Listed below are 9 crystals of two elements, each with its estimated Vickers hardness and elastic constant C11 as calculated with AM05 in VASP.

```
crystal,estimated Vickers hardness (GPa),C11 (GPa)
SiC (zinc blende),28.0,388
AlN (wurtzite),18.1,381
AlN (zinc blende),18.0,287
GaN (wurtzite),16.5,345
SnC (zinc blende),13.1,210
GaP (wurtzite),8.0,161
GaAs (zinc blende),6.6,108
GeSn (zinc blende),4.7,81
GaSb (zinc blende),4.7,78
```

As a rule, the elastic constant C11 tends to be higher where the estimated Vickers hardness is higher. Against this tendency, AlN (zinc blende) has a higher estimated Vickers hardness than GaN (18.0 GPa against 16.5 GPa) but a lower elastic constant C11 (287 GPa against 345 GPa). Among the 4 crystals that contain gallium, the mean estimated Vickers hardness is 8.9 GPa, compared with 16.4 GPa for the remaining ones.